**Table of ionisation energy, minimum direct gap and electron affinity for films with (100) faces**

For each of 18 films with (100) faces, the file records the ionisation energy, minimum direct gap and electron affinity as calculated with PBE using CP2K. The crystal structures had been relaxed beforehand with PBEsol, not with the method used for these calculations.

```
crystal            crystal structure              film  ionisation energy (eV)  minimum direct gap (eV)  electron affinity (eV)
Sn2Pb3Te4Se(100)                I4mm             8.9 Å                    4.51                      0.5                   4.058
GeSnO4(100)                     Cmmm             9.7 Å                    7.97                      0.5                   7.481
ZrHfSe4(100)                   I-4m2             5.3 Å                    5.89                      0.9                   5.093
Si3Ge(100)                      C2/m  19.0 Å, H-capped                    4.64                      1.0                   3.759
AlIn2Sb2As(100)                 Imm2             8.8 Å                    4.64                      1.0                   3.796
Pb6SeS5(100)                    C2/m            12.6 Å                    4.36                      1.0                   3.381
Cd2Hg3Te3Se2(100)               Imm2             6.8 Å                    4.95                      1.0                   3.949
Ga2InAs2P(100)                  Imm2             8.1 Å                    4.90                      1.2                   3.818
Si3Ge2C(100)                    Imm2             3.6 Å                    4.98                      1.3                   4.171
GaIn2P3(100)                    Imm2             8.1 Å                    5.33                      1.4                   3.991
CuAgS(100)                      Cmcm             7.8 Å                    5.49                      1.6                   3.982
LiInO2(100)                 I4_1/amd            10.8 Å                    5.54                      2.1                   3.640
ZnSiN2(100)                   Pna2_1            10.5 Å                    5.63                      2.2                   3.458
NaGeNO(100)                   Pca2_1             8.4 Å                    5.50                      2.2                   3.264
KLaTi2O6(100)                  I-42m             5.5 Å                    4.98                      3.2                   1.887
BaHCl(100)                    P4/nmm            10.9 Å                    4.59                      3.4                   1.213
ZrHfO4(100)                     P2_1            15.1 Å                    7.16                      3.5                   3.665
HfTiO4(100)                   Pmn2_1             3.9 Å                    7.64                      4.2                   3.398
```

Crystals with a larger minimum direct gap generally have a smaller electron affinity, although the pattern is not without exceptions. The trend does not hold for CuAgS(100) and Pb6SeS5(100). Although CuAgS(100) has the larger minimum direct gap of the two (1.6 eV versus 1.0 eV), its electron affinity of 3.982 eV is larger than that of Pb6SeS5(100) (3.381 eV).